# Crystals of space group P4/nmm and their calculated net spin moment per atom and density of states near the Fermi level

This table gives the net spin moment per atom and density of states near the Fermi level of 7 crystals of space group P4/nmm as calculated with r2SCAN in GPAW.

| crystal | net moment per atom (μB) | DOS within 0.2 eV of the Fermi level (states/eV per atom) |
|---|---|---|
| Mn2Sb | 2.51 | 0.6 |
| LiFeSb | 0.93 | 0.5 |
| TiHg | 0.26 | 0.7 |
| CrWAsO | 0.00 | 0.3 |
| CrWPO | 0.00 | 0.3 |
| CrWSbO | 0.00 | 0.4 |
| CaFeSbF | 0.72 | 0.5 |

Splitting the table into the 3 crystals that contain oxygen and the rest gives mean density of states near the Fermi level values of 0.3 states/eV per atom and 0.6 states/eV per atom. The net spin moment per atom and the density of states near the Fermi level move mostly in the same direction: a larger net spin moment per atom usually goes with a higher density of states near the Fermi level. The tendency does not hold for LiFeSb compared with TiHg. With 0.93 μB its net spin moment per atom is larger than the 0.26 μB of TiHg, while its density of states near the Fermi level of 0.5 states/eV per atom is lower than 0.7 states/eV per atom.